We calculated the mean nearest-neighbour distance and density of 9 crystals of space group C2/m with SevenNet-l3i5. The calculations were run in SevenNet, and the results are collected in the table below.

```
crystal     mean nearest-neighbour distance (Å)  density (g/cm³)
Zr3Hf2O10                                2.2033            7.822
Y6AlN7                                   2.3190            5.538
Ni3Sn4                                   2.6114            8.470
V2Zn2O7                                  1.8029            4.104
Rh2Ru3                                   2.6541           12.066
FeRuBi2O6                                2.0379            8.595
CoNiAu2Sn4                               2.6411           10.163
Ta2Nb3C5                                 2.2387           10.240
LuZrPt4                                  2.8668           15.892
```

The largest mean nearest-neighbour distance in the table belongs to LuZrPt4 (2.8668 Å). The smallest mean nearest-neighbour distance belongs to V2Zn2O7 (1.8029 Å). The density and the mean nearest-neighbour distance tend to go together here. Where the density is higher, the mean nearest-neighbour distance is mostly larger as well. FeRuBi2O6 and Y6AlN7 show an exception. The density is higher for FeRuBi2O6 (8.595 g/cm³, against 5.538 g/cm³ for Y6AlN7), yet the mean nearest-neighbour distance of FeRuBi2O6 is smaller: 2.0379 Å against 2.3190 Å. A similar density does not guarantee a similar mean nearest-neighbour distance. For Ni3Sn4 and FeRuBi2O6 the density is 8.470 g/cm³ and 8.595 g/cm³, while the mean nearest-neighbour distance is 2.6114 Å and 2.0379 Å.